The table below collects the maximum zone-centre phonon frequency without LO shift, Young's modulus, mean nearest-neighbour distance and bulk modulus of 15 crystals of space group P2/m, all of them calculated with PET-MAD-S 1.6 in UPET.

```
crystal,"max. phonon at Γ, no LO shift (cm⁻¹)",Young's modulus (GPa),mean nearest-neighbour distance (Å),bulk modulus (GPa)
AlSbP2Br2,460,60,2.473,41.7
WGe4PbO8,792,60,1.845,51.5
AlSbP2F2,492,57,2.048,56.0
Cd4Te2SeS,181,70,2.866,59.4
GaAgB4C4,1133,182,1.693,119.8
YInB2N4,1700,96,1.580,123.9
Y2ScAlN4,653,275,2.256,174.7
Co2PdPbO4,624,188,1.975,182.0
Co2NiPbO4,671,217,1.935,189.9
YSc4AlN6,701,345,2.206,191.0
Sc5InN6,655,348,2.239,191.7
Co2PtPbO4,632,212,1.971,196.3
Ru3WO8,678,230,1.931,222.9
Ti6CN5,632,395,2.112,249.4
TiMo3N4,540,416,2.159,266.6
```

The mean nearest-neighbour distance and the maximum zone-centre phonon frequency without LO shift tend to run in opposite directions: where the mean nearest-neighbour distance is larger, the maximum zone-centre phonon frequency without LO shift is mostly lower. Compare Y2ScAlN4 and AlSbP2F2. Although the mean nearest-neighbour distance of Y2ScAlN4 is larger (2.256 Å against 2.048 Å), its maximum zone-centre phonon frequency without LO shift (653 cm⁻¹) is higher than the 492 cm⁻¹ of AlSbP2F2. Another departure occurs between YSc4AlN6 and Co2PtPbO4. Here YSc4AlN6 combines the larger mean nearest-neighbour distance, 2.206 Å as against 1.971 Å, with a maximum zone-centre phonon frequency without LO shift of 701 cm⁻¹ that is higher than that of Co2PtPbO4 (632 cm⁻¹).